## Computed densities of states near the Fermi level for crystals of space group P-6m2

For 8 crystals of space group P-6m2, the densities of states near the Fermi level were computed with PBE+SOC in GPAW 26.7.0, and the results appear in the table. The calculations started from structures that had already been relaxed with PBEsol. The column of mean atomic masses derived from the formulas, not from the calculations.

| crystal | mean atomic mass (u) | DOS within 0.2 eV of the Fermi level (states/eV per atom) |
|---|---|---|
| Sc2AlAs3 | 56.9 | 0.20 |
| Y2AlAs3 | 71.6 | 0.20 |
| Cu5Sn | 72.7 | 0.33 |
| ZrHfN2 | 74.4 | 0.26 |
| La2AlAs3 | 88.3 | 0.49 |
| HfTaN2 | 96.9 | 0.32 |
| In3Cu4Au | 99.5 | 0.33 |
| BaLu2Zr | 144.6 | 1.18 |

Crystals with a higher density of states near the Fermi level mostly had a higher mean atomic mass as well. The tendency did not hold for Cu5Sn and HfTaN2. Although Cu5Sn had the higher density of states near the Fermi level, 0.33 states/eV per atom against 0.32 states/eV per atom, its mean atomic mass was lower (72.7 u against 96.9 u).